**Maximum atomic spin moment and density of states near the Fermi level of crystals that contain vanadium**

The maximum atomic spin moment and density of states near the Fermi level of 8 crystals that contain vanadium were calculated with WC in FLEUR MaX-R8.1, and the results are collected in the following table. We start from structures that had already been relaxed with PBEsol.

```
crystal            max. spin moment of an atom (μB)  DOS within 0.2 eV of the Fermi level (states/eV per atom)
V2CoNiSi2 (P-4m2)                               0.1                                                        1.1
V2CoPtSi4 (Pm)                                  0.2                                                        0.5
NbVO4 (P-4m2)                                   1.5                                                        0.3
Li2HfVO4 (P4/mmm)                               1.6                                                        0.3
VGa3 (Pm-3n)                                    1.8                                                        1.2
HfVCu2O4 (P4/mmm)                               2.0                                                        0.3
TiVCrN3 (P3m1)                                  2.1                                                        0.5
VCd3 (I4/mmm)                                   2.5                                                        0.8
```

Averaging the density of states near the Fermi level over the 3 crystals that contain oxygen gives 0.3 states/eV per atom, compared with 0.8 states/eV per atom for the rest. In this set of crystals, knowing the density of states near the Fermi level tells us little about the maximum atomic spin moment.